We computed the work function and mean nearest-neighbour distance of 12 single layers that contain oxygen with PBE in Quantum ESPRESSO. The values are listed below.

```json
[
  {"crystal": "CuO", "work function (eV)": 4.9, "mean nearest-neighbour distance (Å)": 1.951},
  {"crystal": "Mo2GeO2", "work function (eV)": 4.7, "mean nearest-neighbour distance (Å)": 2.001},
  {"crystal": "RhO2", "work function (eV)": 7.0, "mean nearest-neighbour distance (Å)": 2.010},
  {"crystal": "TaWO4", "work function (eV)": 7.1, "mean nearest-neighbour distance (Å)": 2.052},
  {"crystal": "Ta2GeO2", "work function (eV)": 4.9, "mean nearest-neighbour distance (Å)": 2.077},
  {"crystal": "CdNiO2", "work function (eV)": 4.6, "mean nearest-neighbour distance (Å)": 2.106},
  {"crystal": "Nb2CO2", "work function (eV)": 5.7, "mean nearest-neighbour distance (Å)": 2.120},
  {"crystal": "HfTeO2", "work function (eV)": 3.8, "mean nearest-neighbour distance (Å)": 2.140},
  {"crystal": "VBrO", "work function (eV)": 5.0, "mean nearest-neighbour distance (Å)": 2.150},
  {"crystal": "V3CrBr4O4", "work function (eV)": 5.1, "mean nearest-neighbour distance (Å)": 2.153},
  {"crystal": "CdO", "work function (eV)": 4.3, "mean nearest-neighbour distance (Å)": 2.235},
  {"crystal": "Sr2CuI2O2", "work function (eV)": 6.1, "mean nearest-neighbour distance (Å)": 2.586}
]
```

For these crystals, the mean nearest-neighbour distance and the work function appear to vary independently of each other.